Entries: 9 films with (11-20) faces that contain sulfur. Columns: band gap, electron affinity and ionisation energy, as calculated with HSE03 in VASP 6.6.1. The crystal structures had been relaxed with PBE before these calculations.

```
crystal           crystal structure                    film  band gap (eV)  electron affinity (eV)  ionisation energy (eV)
CdHgSeS(11-20)                    –   9 Å, S at the surface            1.7                     4.4                    6.18
Be3Se2S(11-20)                    –  11 Å, S at the surface            3.8                     2.7                    6.52
Hg2SeS(11-20)                  P3m1                   8.7 Å            1.4                     4.6                    6.06
CdS(11-20)                        –   8 Å, S at the surface            2.6                     4.0                    6.64
Cd2SeS(11-20)                     –  8 Å, Se at the surface            2.5                     4.0                    6.47
CdZnS2(11-20)                   R3m                   6.0 Å            2.8                     3.7                    6.49
Sc2CS(11-20)                   P3m1                   5.7 Å            1.5                     2.2                    3.66
SnPb2TeS2(11-20)               P3m1                   6.5 Å            0.8                     3.8                    4.57
Pb5TeS4(11-20)                 R-3m                   4.3 Å            2.1                     3.1                    5.14
```

The band gap and the ionisation energy tend to rise together, with some exceptions. Not every pair follows this. For Be3Se2S(11-20) the band gap is 3.8 eV, for CdS(11-20) it is 2.6 eV, yet the ionisation energy of Be3Se2S(11-20), at 6.52 eV, is lower than the 6.64 eV of CdS(11-20). Of all entries, Be3Se2S(11-20) has the largest band gap at 3.8 eV, while SnPb2TeS2(11-20) has the smallest at 0.8 eV.